VASP was used with HSE06 to calculate minimum direct gaps. The calculations cover 8 crystals of three elements. The table below gives the results. Structure relaxation was done in a separate step with r2SCAN. The mean atomic mass is fixed by the composition. The calculations play no part in it.

| crystal | minimum direct gap (eV) | mean atomic mass (u) |
|---|---|---|
| YCuO2 (P6_3/mmc) | 4.1 | 46.11 |
| TaNbO5 (Pm) | 3.6 | 50.55 |
| LaSO (Cmce) | 3.1 | 62.32 |
| NiSnO3 (R3c) | 3.0 | 45.08 |
| LuTlSe2 (R-3m) | 2.5 | 134.32 |
| KBiS2 (R-3m) | 2.5 | 78.05 |
| GaAuS2 (I-42d) | 1.1 | 82.70 |
| Zn3Hg2Te5 (I-4m2) | 1.0 | 123.53 |

The mean atomic mass and the minimum direct gap mostly move in opposite directions. Where the mean atomic mass is higher, the minimum direct gap is usually smaller. TaNbO5 and NiSnO3 are an example of an exception. Although the mean atomic mass of TaNbO5 is higher, at 50.55 u against 45.08 u, its minimum direct gap is larger, at 3.6 eV against 3.0 eV. Consider the 4 crystals that contain oxygen. Their minimum direct gap averages 3.5 eV. The remaining crystals average 1.8 eV. Of all crystals in the table, YCuO2 has the largest minimum direct gap, with 4.1 eV. Zn3Hg2Te5 has the smallest, with 1.0 eV.